This table covers 9 crystals of space group P4mm. The columns give formation energies, calculated with PBE using CP2K 2026.2. Unlike the other columns, the mean atomic mass follows from the formula and was not calculated.

\begin{tabular}{lrr}
\hline
crystal & mean atomic mass (u) & formation energy (eV/atom) \\
\hline
NaNbBi2O6 & 62.98 & -1.6941 \\
ZrTi2Pb3O9 & 63.50 & -2.3641 \\
Ti2Ge2TeO & 64.10 & -0.6500 \\
Zr2Ge2PCl & 65.69 & -0.8783 \\
Ta3NbS10 & 68.31 & -0.5563 \\
TiPtRu3Si5 & 68.66 & -0.4722 \\
Ta3V3N4 & 75.17 & -1.0187 \\
Nb4PBr & 80.42 & -0.3428 \\
Zn2PbSbP & 98.14 & 0.0590 \\
\hline
\end{tabular}

As a tendency, a higher mean atomic mass goes with a higher formation energy. The tendency does not hold for Ta3V3N4 and Ti2Ge2TeO. Ta3V3N4 has a higher mean atomic mass (75.17 u vs. 64.10 u). Its formation energy is nonetheless lower (-1.0187 eV/atom vs. -0.6500 eV/atom).